Here are 9 crystals that contain copper with their Debye temperature and c-axis Drude plasma energy. None of these numbers were measured. They come from PBEsol calculations run in VASP.

| crystal | structure | elastic Debye temperature (K) | c-axis Drude plasma energy (eV) |
|---|---|---|---|
| Ti2CuRu | P4/mmm | 405.6 | 4.540 |
| In3NiCu | P3m1 | 280.6 | 4.857 |
| TiCuAg | P3m1 | 261.2 | 3.659 |
| InCuPd2 | I4/mmm | 300.8 | 8.457 |
| Zn2Cu3Pd | P-3m1 | 270.5 | 6.852 |
| Co3Cu | P4/mmm | 470.4 | 5.867 |
| AlCuIr2 | P3m1 | 399.1 | 3.745 |
| SrCuPdGe2 | I-4m2 | 282.2 | 6.122 |
| AlCuIrRu | P4mm | 405.1 | 3.117 |

The Debye temperature and the c-axis Drude plasma energy show no clear link in this table. Group the crystals by whether they contain palladium. The 3 that do have a mean Debye temperature of 284.5 K. The others have 370.3 K. Co3Cu has the highest Debye temperature in the table, at 470.4 K. TiCuAg has the lowest, at 261.2 K.